Calculated distance to the site's neighbours and change in volume per atom for point defects in crystals that contain phosphorus

Listed are 11 point defects in crystals that contain phosphorus with their distance to the site's neighbours and change in volume per atom, all calculated with PET-OMAD-S as implemented in UPET 0.3.1.

| crystal | crystal structure | defect | mean distance to neighbours (Å) | change in volume (%) |
|---|---|---|---|---|
| Ga3CuP2Se2 | P-4m2 | 25% Si | 2.367 | 1.23 |
| GaInAsP | Cm | Zn-doped, cell of 36 atoms | 2.376 | −1.49 |
| Al3InAs3P | Pm | Zn-doped, cell of 32 atoms | 2.424 | −0.04 |
| AlIn5As3P3 | P3m1 | Hg-doped, cell of 36 atoms | 2.533 | −0.21 |
| ZnSnP2 | I-42d | 10% In | 2.534 | 1.51 |
| Nb4As3P | Cm | Se-doped, cell of 48 atoms | 2.586 | 0.37 |
| Ta2Nb2AsP3 | C2 | 25% Hf | 2.592 | 1.55 |
| Al2GaAs2P | Cm | 16.7% Te | 2.665 | 1.93 |
| Al4Sb3P | Cm | 16.7% Te | 2.720 | 0.07 |
| In4As3P | P-42m | Sn-doped, +1.6% biaxial strain in the (001) plane, cell of 32 atoms | 2.761 | 1.53 |
| BaFe2AsP | I4mm | Cs-doped, cell of 25 atoms | 3.651 | 2.25 |

The change in volume per atom tends to follow the distance to the site's neighbours: a larger distance to the site's neighbours usually comes with a larger change in volume per atom. Hg-doped AlIn5As3P3 and Ga3CuP2Se2 with 25% Si go against this tendency: Hg-doped AlIn5As3P3 has the larger distance to the site's neighbours (2.533 Å against 2.367 Å), yet its change in volume per atom is smaller (−0.21 % against 1.23 %).

Ga3CuP2Se2 with 25% Si and Zn-doped GaInAsP have nearly the same distance to the site's neighbours (2.367 Å and 2.376 Å) but clearly different changes in volume per atom (1.23 % and −1.49 %). The mean change in volume per atom is −0.05 % for the 4 crystals that contain indium and 1.27 % for all others.